### Mean nearest-neighbour distance and lattice parameter c for a set of crystals with the wurtzite structure

Here are calculated values for 10 crystals with the wurtzite structure, covering mean nearest-neighbour distance and lattice parameter c, obtained with CHGNet 0.3.0+D3(BJ) using the chgnet package.

```
crystal,mean nearest-neighbour distance (Å),c (Å)
AlSb,2.65,7.2480
CuI,2.57,7.0883
HgS,2.56,6.9332
CdS,2.54,6.7980
InP,2.54,6.8079
AlP,2.36,6.2876
ZnS,2.33,6.2387
CuCl,2.30,6.1495
GaN,1.95,5.1777
AlN,1.89,4.9663
```

AlSb has the largest lattice parameter c in the table at 7.2480 Å, while AlN has the smallest at 4.9663 Å. On the whole, a larger mean nearest-neighbour distance goes along with a larger lattice parameter c in this set. Going down the group in the series ZnS 6.2387 Å, CdS 6.7980 Å, HgS 6.9332 Å, the lattice parameter c rises at every step.